For 10 crystals that contain silicon, the table lists volume per atom and density. These are calculated values, obtained with rVV10 in the unnamed plane-wave code. The mean atomic masses come straight from the chemical formulae rather than from the calculations.

\begin{tabular}{lrrr}
\hline
crystal & volume per atom (Å³) & mean atomic mass (u) & density (g/cm³) \\
\hline
TaPtSi2 (Pmn2\_1) & 15.2 & 108.05 & 11.77 \\
SiSnPbC (P3m1) & 21.6 & 91.50 & 7.02 \\
SiTeBr2 (C2/m) & 28.8 & 78.87 & 4.55 \\
SiPb2N2Cl2 (C2/m) & 22.3 & 77.34 & 5.76 \\
SiPbP2 (R3m) & 26.7 & 74.31 & 4.62 \\
Pd2SiGeS6 (Cm) & 21.6 & 50.59 & 3.88 \\
Si6GeSn2PbC6 (Pm) & 16.1 & 47.36 & 4.88 \\
SiGeP2 (P3m1) & 23.7 & 40.67 & 2.85 \\
Si2SnC3 (P3m1) & 13.2 & 35.15 & 4.43 \\
Si5Ge2C5 (Cm) & 16.0 & 28.81 & 2.98 \\
\hline
\end{tabular}

- There is a general tendency for the mean atomic mass to be higher where the density is higher.
- Si6GeSn2PbC6 goes against this: its density is higher than that of SiTeBr2 (4.88 g/cm³ against 4.55 g/cm³), yet its mean atomic mass is lower (47.36 u against 78.87 u).
- Although the atoms of SiTeBr2 are heavier than those of Si6GeSn2PbC6, it is still less dense, because its volume per atom is larger: 28.8 Å³ compared with 16.1 Å³.
- The density ranges from 2.85 g/cm³ for SiGeP2 up to 11.77 g/cm³ for TaPtSi2.